Listed below are 12 oxygen vacancies in crystals that contain oxygen together with their maximum shift of a host atom and outward shift of the neighbours, each obtained from a PET-OMAD-S calculation in UPET 0.3.1.

```
crystal    crystal structure                                                     defect  max. shift of a host atom (Å)  mean outward shift of neighbours (Å)
MgZn3O4                Pm-3m                 O vacancy (next to 6 Zn), cell of 31 atoms                           0.06                                -0.055
SnO2                P4_2/mnm                                O vacancy, cell of 23 atoms                           0.10                                -0.074
IrWO4                   Cmmm         O vacancy (next to 2 Ir and 1 W), cell of 23 atoms                           0.66                                -0.442
CaWO4                 I4_1/a                                O vacancy, cell of 23 atoms                           0.16                                -0.062
CaSiO3                   P-1                  O vacancy (site 1 of 9), cell of 29 atoms                           0.32                                -0.278
SiGeSn2O8               Immm  O vacancy (next to 1 Ge, 1 Si and 1 Sn), cell of 23 atoms                           0.74                                -0.174
TiO2                P6_3/mmc                  O vacancy (site 2 of 2), cell of 35 atoms                           0.21                                -0.133
RuWO4                P-42_1m         O vacancy (next to 2 Ru and 1 W), cell of 23 atoms                           0.21                                -0.143
ZrHfO4                P2_1/m                  O vacancy (site 1 of 4), cell of 23 atoms                           0.15                                -0.062
SrW4O12                Im-3m                                O vacancy, cell of 33 atoms                           0.08                                 0.057
SiO2                  C222_1                  O vacancy (site 3 of 3), cell of 35 atoms                           0.69                                -0.310
ReO3               ReO3 type                                O vacancy, cell of 31 atoms                           0.07                                 0.065
```

In terms of outward shift of the neighbours, the O vacancy in ReO3 (0.065 Å) and the O vacancy in IrWO4 (-0.442 Å) mark the two ends of the range. On balance, a larger maximum shift of a host atom goes with a smaller outward shift of the neighbours in this set. An exception is the O vacancy in SiGeSn2O8 compared with the O vacancy in IrWO4: although the maximum shift of a host atom of the O vacancy in SiGeSn2O8 is larger (0.74 Å against 0.66 Å), its outward shift of the neighbours is larger (-0.174 Å against -0.442 Å). Averaged over the 3 crystals that contain silicon, the outward shift of the neighbours is -0.254 Å. For the remaining crystals the average is -0.094 Å.